Each row is one of 13 crystals of two elements, and the columns give its Young's modulus and mean nearest-neighbour distance as calculated with PBE using SIESTA.

| crystal | Young's modulus (GPa) | mean nearest-neighbour distance (Å) |
|---|---|---|
| YIn3 (Cu3Au type) | 66.02 | 3.2911 |
| LuHg (CsCl type) | 72.12 | 3.1102 |
| Li3Cd (Cu3Au type) | 29.65 | 2.9520 |
| Li3Pb (Fm-3m) | 45.97 | 2.9108 |
| YPt2 (cubic Laves) | 204.33 | 2.8750 |
| Ti2Al3 (R-3m) | 138.17 | 2.8137 |
| TiZn3 (Cu3Au type) | 136.58 | 2.7484 |
| Al3Cu (P-3m1) | 94.87 | 2.6841 |
| AlIr (CsCl type) | 251.42 | 2.6141 |
| Ni3Si (Cu3Au type) | 288.18 | 2.4788 |
| ScN (NiAs type) | 266.43 | 2.2638 |
| LuH2 (fluorite) | 151.60 | 2.1705 |
| GaN (rock salt) | 343.69 | 2.1454 |

There is a clear tendency in the table. Crystals whose Young's modulus is higher usually have a mean nearest-neighbour distance that is smaller. Not every pair follows this. For YPt2 and Al3Cu the Young's modulus is 204.33 GPa and 94.87 GPa, and the mean nearest-neighbour distance is 2.8750 Å and 2.6841 Å, so YPt2 has the higher Young's modulus but the larger mean nearest-neighbour distance. Among these crystals, Li3Cd has the lowest Young's modulus (29.65 GPa) and GaN the highest (343.69 GPa).